The isotopically pure lattice thermal conductivity at 300 K, minimum optical phonon frequency and maximum zone-centre phonon frequency without LO shift given here for 6 crystals that contain tin were obtained by calculation, with r2SCAN as the method and the unnamed code as the code. No calculation is needed for the mean atomic mass, since it follows from the formula alone.

```
crystal          lattice thermal conductivity at 300 K, single isotopes (W/(m K))  min. optical phonon at Γ (cm⁻¹)  mean atomic mass (u)  max. phonon at Γ, no LO shift (cm⁻¹)
ZnSnSb2 (I-42d)                                                                13                               49                 106.9                                 199.6
ZnSnAs2 (I-42d)                                                                18                               66                  83.5                                 236.0
SnS (Pnma)                                                                      3                               39                  75.4                                 294.4
SiGe2Sn3 (P3m1)                                                                41                               44                  88.2                                 339.2
ZnSnP2 (I-42d)                                                                 43                               86                  61.5                                 355.7
ZnSnN2 (I-42d)                                                                 54                              141                  53.0                                 661.5
```

The highest isotopically pure lattice thermal conductivity at 300 K in this set belongs to ZnSnN2 (54 W/(m K)), and the lowest isotopically pure lattice thermal conductivity at 300 K belongs to SnS (3 W/(m K)). Comparing the columns shows that a higher isotopically pure lattice thermal conductivity at 300 K mostly accompanies a higher maximum zone-centre phonon frequency without LO shift, even if the pattern has exceptions. One exception is SnS compared with ZnSnSb2. Although the maximum zone-centre phonon frequency without LO shift of SnS is higher, at 294.4 cm⁻¹ against 199.6 cm⁻¹, its isotopically pure lattice thermal conductivity at 300 K of 3 W/(m K) is lower than the 13 W/(m K) of ZnSnSb2.